## Computed distance to the site's neighbours, change in volume per atom and substitution energy of point defects in crystals that contain gallium

UPET calculations at the PET-OMat-S level provide the distance to the site's neighbours, change in volume per atom and substitution energy listed here for 13 point defects in crystals that contain gallium.

| crystal | crystal structure | defect | mean distance to neighbours (Å) | change in volume (%) | substitution energy (eV) |
|---|---|---|---|---|---|
| Ga2SbAs | P-4m2 | S-doped, cell of 32 atoms | 2.537 | −1.46 | −0.6 |
| Ga3InP4 | Amm2 | Zn-doped, cell of 32 atoms | 2.360 | −1.74 | 0.0 |
| Ga3AsP2 | P3m1 | S-doped, cell of 24 atoms | 2.502 | 0.74 | 0.1 |
| GaBP2 | R3m | Zn-doped, cell of 28 atoms | 2.278 | −0.69 | 0.4 |
| MnGaNi | P6_3/mmc | Cr-doped, cell of 36 atoms | 2.681 | −0.10 | 0.5 |
| MnGa4 | Im-3m | Ge-doped, cell of 30 atoms | 2.379 | 0.11 | 0.6 |
| GaFe3 | Fm-3m | Zn-doped, cell of 32 atoms | 2.487 | 0.05 | 0.6 |
| GaInS3 | R32 | Cd-doped, cell of 30 atoms | 2.699 | 0.24 | 0.8 |
| Zn3GaInO6 | R3m | Ge-doped, cell of 44 atoms | 2.011 | −1.29 | 1.0 |
| AlGa3P4 | P-4m2 | Sb-doped, cell of 32 atoms | 2.581 | 2.30 | 1.1 |
| GaCuSe2 | I-42d | Nb-doped, cell of 40 atoms | 2.526 | 0.81 | 1.2 |
| AlGa7N8 | Cm | P-doped, cell of 48 atoms | 2.224 | 2.65 | 2.2 |
| V3Ga3N8 | Pm | C-doped, cell of 28 atoms | 1.916 | 0.46 | 3.1 |

The table shows a tendency for a higher substitution energy to go along with a larger change in volume per atom. Against the tendency, Ge-doped Zn3GaInO6 has a higher substitution energy than S-doped Ga3AsP2 (1.0 eV against 0.1 eV) and still a change in volume per atom that is smaller, −1.29 % against 0.74 %. Substitution energy ranges from −0.6 eV for S-doped Ga2SbAs to 3.1 eV for C-doped V3Ga3N8. The defects are neutral, and their energies are for atoms exchanged with the pure elements.